# Data set of minimum direct gaps for crystals that contain silicon

For 13 crystals that contain silicon, the table reports the minimum direct gaps. These are calculated values: VASP was used with PBE throughout. The crystal structures had been relaxed with r2SCAN before these calculations were made. The column with the mean atomic mass is derived from the formula of each crystal rather than calculated.

| crystal | mean atomic mass (u) | minimum direct gap (eV) |
|---|---|---|
| SiC (P3m1) | 20.05 | 3.1 |
| TiSiO4 (P2_1/c) | 23.32 | 1.5 |
| SnSiO4 (P2_1) | 35.13 | 3.2 |
| SnSiO4 (Fmmm) | 35.13 | 2.4 |
| SiO2 (C222_1) | 20.03 | 5.7 |
| SiSn (wurtzite) | 73.40 | 0.2 |
| ZnSiN2 (R-3m) | 30.37 | 2.8 |
| SiC (zinc blende) | 20.05 | 4.5 |
| SiC (P6_3mc) | 20.05 | 3.3 |
| Zn4SiSnO8 (I-4) | 38.31 | 1.9 |
| SiO2 (P3_221) | 20.03 | 6.2 |
| Y2Si2O7 (P2_1/c) | 31.45 | 5.1 |
| SiGe (P-6m2) | 50.36 | 0.5 |

The minimum direct gap and the mean atomic mass tend to run in opposite directions here: a larger minimum direct gap usually comes with a lower mean atomic mass. Not every pair follows the trend. Y2Si2O7, whose minimum direct gap is larger than that of SiC (P3m1) (5.1 eV versus 3.1 eV), has a mean atomic mass of 31.45 u, which is higher than the 20.05 u found for SiC (P3m1). The largest minimum direct gap in the table belongs to SiO2 (P3_221), at 6.2 eV. The smallest belongs to SiSn, at 0.2 eV.